Table of linear thermal expansion coefficient at 300 K, maximum zone-centre phonon frequency without LO shift, isotopically pure lattice thermal conductivity at 300 K and minimum optical phonon frequency for crystals that contain cadmium

Below are the linear thermal expansion coefficient at 300 K, maximum zone-centre phonon frequency without LO shift, isotopically pure lattice thermal conductivity at 300 K and minimum optical phonon frequency for 13 crystals that contain cadmium. I obtained every value from PBEsol calculations run in VASP.

```
crystal          linear thermal expansion at 300 K (×10⁻⁶/K)  max. phonon at Γ, no LO shift (cm⁻¹)  lattice thermal conductivity at 300 K, single isotopes (W/(m K))  min. optical phonon at Γ (cm⁻¹)
HgCdTe2 (P-4m2)                                          5.4                                   147                                                              1.96                             25.6
MgCd2Se3 (P3m1)                                          3.5                                   288                                                              5.06                             29.6
Cd3HgS4 (P-4m2)                                          3.4                                   286                                                              2.62                             30.3
Cd3Te2S (I-4m2)                                          4.5                                   235                                                              3.73                             30.4
ZnCd2S3 (P3m1)                                           4.5                                   326                                                              9.12                             35.6
MgCd2S3 (P3m1)                                           3.5                                   355                                                             10.63                             38.7
Cd4Se3S (P-43m)                                          3.9                                   260                                                              8.23                             39.9
ZnCdTeSe (Pmm2)                                          6.4                                   184                                                              5.85                             41.0
MgCd2S3 (Imm2)                                           3.7                                   340                                                              9.64                             54.3
In2CdSe4 (I-4)                                           9.3                                   214                                                              3.43                             57.0
SrCd2P2 (P-3m1)                                         13.4                                   257                                                              4.26                             71.9
Al2CdS4 (I-4)                                            7.0                                   446                                                              6.78                             86.8
MgCdC2O6 (R-3)                                          10.1                                  1422                                                              5.83                            132.2
```

As far as I can see, the linear thermal expansion coefficient at 300 K tends to follow the minimum optical phonon frequency: where the minimum optical phonon frequency is higher, the linear thermal expansion coefficient at 300 K is usually larger too. The trend does not hold for MgCd2S3 (P3m1) and HgCdTe2. Although the minimum optical phonon frequency of MgCd2S3 (P3m1) is higher (38.7 cm⁻¹ compared with 25.6 cm⁻¹), its linear thermal expansion coefficient at 300 K of 3.5 ×10⁻⁶/K is smaller than the 5.4 ×10⁻⁶/K of HgCdTe2. The 7 crystals that contain sulfur have a mean linear thermal expansion coefficient at 300 K of 4.4 ×10⁻⁶/K, while the others average 8.0 ×10⁻⁶/K.